# Films that contain indium and their calculated surface energy, band gap, mean nearest-neighbour distance and ionisation energy

Below are the surface energy, band gap, mean nearest-neighbour distance and ionisation energy of 11 films that contain indium. All values were calculated at the r2SCAN level with the unnamed plane-wave code.

```
crystal           crystal structure    film  surface energy (J/m²)  band gap (eV)  mean nearest-neighbour distance (Å)  ionisation energy (eV)
ScInO3(11-20)                   R3c   8.1 Å                  1.550           2.57                               2.0459                    6.80
MgGaInO4(11-20)                 R3m   8.4 Å                  1.355           2.33                               1.9512                    6.18
ScInCdO4(11-20)                 R3m   7.0 Å                  1.111           2.05                               2.0733                    5.81
LiInO2(100)                I4_1/amd   6.5 Å                  0.892           2.34                               2.1206                    5.59
Ga2InAs2P(11-20)               P3m1   6.2 Å                  0.680           0.68                               2.4324                    5.33
In5AsP3N(010)                  Imm2   8.2 Å                  0.676           0.58                               2.4231                    5.10
AlGaIn4As6(010)                  Cm  18.9 Å                  0.611           0.90                               2.5214                    5.07
In4AsP3(11-20)                 P3m1   8.4 Å                  0.591           1.73                               2.5331                    5.53
Ga2InP3(10-10)               P6_3mc   3.4 Å                  0.536           2.27                               2.3194                    5.52
In2BAs3(100)                   Imm2   7.8 Å                  0.425           0.80                               2.2553                    5.01
InAgS2(010)                  Pna2_1   8.2 Å                  0.418           1.65                               2.4448                    6.10
```

There is a general tendency for the ionisation energy to be higher in crystals whose band gap is larger, with some departures. This does not hold for Ga2InP3(10-10) and InAgS2(010). Although the band gap of Ga2InP3(10-10) is larger (2.27 eV compared with 1.65 eV), its ionisation energy is lower (5.52 eV compared with 6.10 eV). Of the crystals listed, 5 contain arsenic. Their mean band gap is 0.94 eV, while the others have a mean of 2.20 eV.